# Band gaps of crystals of three elements: calculated values

Listed below are 10 crystals of three elements together with their band gaps. These quantities were computed with rSCAN, and the calculations were run in GPAW 26.7.0. The calculations rest on crystal structures obtained beforehand by relaxation with PBEsol. The mean atomic mass follows from the formula of each compound and is included for reference, not as a calculated result.

| crystal | structure | mean atomic mass (u) | band gap (eV) |
|---|---|---|---|
| Si3GeC4 | P3m1 | 25.6 | 2.37 |
| NaAgCl2 | R-3m | 50.4 | 3.11 |
| KSe3Cl | R3m | 62.3 | 0.89 |
| Zn4AlGa7 | Amm2 | 64.7 | 0.00 |
| Cs2HfCl6 | Fm-3m | 73.0 | 4.60 |
| ZnSnAs2 | I-42d | 83.5 | 0.33 |
| Zn4Te3S | P-43m | 84.5 | 1.53 |
| SrZn2Sb2 | P-3m1 | 92.4 | 0.00 |
| WMoN | I-4m2 | 97.9 | 0.00 |
| In3SbAs2 | I-4m2 | 102.7 | 0.00 |

The 3 crystals that contain chlorine have a mean band gap of 2.87 eV, while the remaining crystals have a mean of 0.60 eV. As a rule, though with some deviations, the crystals whose mean atomic mass is higher are those whose band gap is smaller. One deviation concerns Zn4Te3S and Zn4AlGa7. The mean atomic mass is higher for Zn4Te3S, at 84.5 u against 64.7 u, but the band gap of Zn4Te3S, 1.53 eV, is larger than that of Zn4AlGa7, 0.00 eV. Another exception concerns Cs2HfCl6, whose mean atomic mass of 73.0 u is higher than the 25.6 u of Si3GeC4, while its band gap of 4.60 eV is nonetheless larger than the 2.37 eV of Si3GeC4.